# Computed density, mean nearest-neighbour distance and transverse speed of sound for a set of crystals of three elements

The table lists the density, mean nearest-neighbour distance and transverse speed of sound of 20 crystals of three elements. All values were calculated with PBEsol in VASP 6.6.1.

\begin{tabular}{lrrrr}
\hline
crystal & structure & density (g/cm³) & mean nearest-neighbour distance (Å) & transverse speed of sound (km/s) \\
\hline
Ge2SiN4 & spinel & 5.8 & 1.853 & 5.8 \\
LuTi3H8 & Pm-3m & 5.9 & 1.933 & 2.6 \\
B5As2P3 & R3m & 4.0 & 1.973 & 6.1 \\
AlCo3C & Pm-3m & 7.2 & 1.992 & 4.2 \\
MgScB4 & Pmmm & 3.2 & 2.011 & 7.2 \\
HfTi2C3 & I4/mmm & 8.0 & 2.138 & 4.8 \\
LiMgN & half-Heusler & 2.5 & 2.150 & 5.9 \\
NbAlC2 & P4/mmm & 5.8 & 2.178 & 5.3 \\
MgZrN2 & R-3m & 5.3 & 2.229 & 5.0 \\
BeSnP2 & I-42d & 4.0 & 2.260 & 3.6 \\
CuAsS2 & P3m1 & 4.7 & 2.305 & 2.8 \\
Y2Ni3S2 & R-3m & 6.1 & 2.347 & 2.7 \\
MgCdSe2 & R3m & 4.5 & 2.588 & 1.8 \\
NbGaPt & half-Heusler & 11.0 & 2.595 & 2.6 \\
MgCd2Se3 & P3m1 & 4.9 & 2.603 & 1.8 \\
AlGaAu & half-Heusler & 8.9 & 2.607 & 1.8 \\
MgCd3Te4 & P-43m & 5.3 & 2.796 & 1.6 \\
Sn6SeS5 & P-3m1 & 5.5 & 2.879 & 2.5 \\
Cs2SnBr6 & Fm-3m & 4.5 & 2.890 & 1.2 \\
CsLiSe & P4/nmm & 4.3 & 2.955 & 1.7 \\
\hline
\end{tabular}

Across the table, the transverse speed of sound is highest for MgScB4 and lowest for Cs2SnBr6. The two values are 7.2 km/s and 1.2 km/s. Crystals with a larger mean nearest-neighbour distance tend to have a lower transverse speed of sound. The trend does not hold for MgZrN2 relative to LuTi3H8. The mean nearest-neighbour distance is larger for MgZrN2 (2.229 Å) than for LuTi3H8 (1.933 Å). The transverse speed of sound of MgZrN2 (5.0 km/s) is nonetheless higher than that of LuTi3H8 (2.6 km/s).